## Calculated net spin moment per atom and Fermi velocity of crystals that contain copper

The table below lists the net spin moment per atom and Fermi velocity of 7 crystals that contain copper, all calculated with r2SCAN in GPAW 26.7.0. Before these calculations, all structures had been relaxed with PBEsol.

```
crystal   structure  net moment per atom (μB)  mean Fermi velocity (×10⁵ m/s)
CrFeCoCu      F-43m                     1.870                             1.6
Co2Cu     CdI2 type                     1.178                             5.1
GaCuO2        P-6m2                     0.000                             2.5
CoNi2Cu        P2/m                     0.789                             3.2
AlCoCuRu      F-43m                     0.507                             2.9
AlCoCuIr      F-43m                     0.355                             3.8
Ti2CoCu        P4mm                     0.251                             2.5
```

Plotting the Fermi velocity against the net spin moment per atom for this set gives no clear pattern. No crystal in the table has a Fermi velocity above that of Co2Cu (5.1 ×10⁵ m/s) or below that of CrFeCoCu (1.6 ×10⁵ m/s).